### Table of crystals of the CsCl type with their lattice parameter a and maximum zone-centre phonon frequency without LO shift

Each row of the table belongs to one of 17 crystals of the CsCl type and shows its lattice parameter a and maximum zone-centre phonon frequency without LO shift, as LAMMPS 22 Jul 2025 calculates them with MEAM.

```
crystal   a (Å)  max. phonon at Γ, no LO shift (cm⁻¹)
YMg      3.7614                                 158.8
CuPd     2.9399                                 175.9
ZrCu     3.2587                                 183.2
MnCo     2.8343                                 226.8
TiNi     2.9676                                 234.4
AlFe     2.9192                                 235.4
FePd     2.9727                                 244.0
FeNi     2.8534                                 252.7
TiPt     3.1800                                 262.2
LiMg     3.4070                                 274.8
FeCo     2.8587                                 286.7
AlCo     2.8590                                 301.4
CoPt     2.9753                                 302.2
TiCo     2.9214                                 306.7
AlNi     2.8771                                 307.1
MnNi     2.8586                                 310.9
AlPt     3.0386                                 352.7
```

In this table, the lattice parameter a and the maximum zone-centre phonon frequency without LO shift show no clear relation. Compare MnCo and MnNi: the lattice parameter a is 2.8343 Å and 2.8586 Å, nearly equal, while the maximum zone-centre phonon frequency without LO shift is 226.8 cm⁻¹ and 310.9 cm⁻¹. The smallest lattice parameter a belongs to MnCo (2.8343 Å), the largest lattice parameter a to YMg (3.7614 Å).